Calculations with PBEsol in Quantum ESPRESSO were carried out for 10 crystals of three elements. The resulting degree of spin polarisation near the Fermi level, formation energy and maximum atomic spin moment are summarized in the table.

| crystal | structure | degree of spin polarisation (%) | formation energy (eV/atom) | max. spin moment of an atom (μB) |
|---|---|---|---|---|
| TiGaO3 | R3c | 96.5 | -2.35 | 0.7 |
| MnCr3Si4 | R3 | 9.2 | -0.41 | 1.0 |
| CoCu2Ag2 | R3m | 53.8 | 0.24 | 1.8 |
| CoNi3Pt4 | P4mm | 55.8 | -0.04 | 2.0 |
| YFeS3 | cubic perovskite | 68.6 | -0.87 | 2.2 |
| Fe2Co3Ni3 | Pmmm | 61.4 | -0.04 | 2.7 |
| Fe5Co4Pd | P4/m | 69.1 | 0.01 | 2.8 |
| MnNi6Pd | P4/mmm | 36.2 | -0.01 | 3.0 |
| FeIr2Sn | Heusler | 65.7 | 0.08 | 3.1 |
| MnInF4 | P-43m | 48.7 | -2.01 | 3.7 |

The largest maximum atomic spin moment in the table is found for MnInF4 (3.7 μB), and the smallest maximum atomic spin moment for TiGaO3 (0.7 μB). A clear correlation between formation energy and maximum atomic spin moment is not found in the present data.